### Results for point defects in crystals that contain tellurium: change in volume per atom and density of states near the Fermi level

The table below lists the change in volume per atom and density of states near the Fermi level of 17 point defects in crystals that contain tellurium, which we calculate with rev-vdW-DF2 in VASP.

\begin{tabular}{lrrrr}
\hline
crystal & crystal structure & defect & change in volume (\%) & DOS within 0.4 eV of the Fermi level (states/eV per atom) \\
\hline
PdPtTe2 & R3m & 25\% As & -4.392 & 0.5 \\
VMoTe4 & P-6m2 & 25\% Sb & -3.470 & 0.7 \\
Sc2GeTe4 & R3m & 6.25\% P & -2.451 & 0.3 \\
Hf3Te3Se2S & P3m1 & 16.7\% Cl & -2.379 & 0.3 \\
HfTeSe & P-6m2 & 12.5\% Ta & -1.458 & 0.5 \\
TaWTeS3 & P3m1 & V-doped, cell of 24 atoms & -1.388 & 0.5 \\
WMo3Te8 & Pm & Se-doped, cell of 24 atoms & -0.783 & 0.3 \\
MoTe2 & P2\_1/m & 12.5\% Bi & -0.740 & 0.4 \\
TiMoTe2Se2 & P3m1 & 12.5\% I & -0.438 & 0.6 \\
TiTaTe4 & P-3m1 & Mn-doped, cell of 24 atoms & -0.208 & 0.6 \\
W3MoTe8 & Pm & 6.25\% Br & 0.086 & 0.3 \\
NbWTe2S2 & P-6m2 & Re-doped, cell of 24 atoms & 0.365 & 0.6 \\
GaGe2SbTe5 & P3m1 & Pb-doped, cell of 36 atoms & 0.397 & 0.3 \\
Pt2TeSeS2 & P3m1 & Sb-doped, cell of 24 atoms & 0.693 & 0.3 \\
PtTeSe & P-3m1 & 12.5\% Bi & 0.747 & 0.3 \\
W2Te3S & Pm & 25\% Sb & 2.296 & 0.5 \\
TiMoTe2S2 & P-6m2 & 11.1\% Bi & 3.275 & 0.6 \\
\hline
\end{tabular}

The change in volume per atom is largest for TiMoTe2S2 with 11.1% Bi, at 3.275 %, and smallest for PdPtTe2 with 25% As, at -4.392 %. The table shows no clear relation between the density of states near the Fermi level and the change in volume per atom.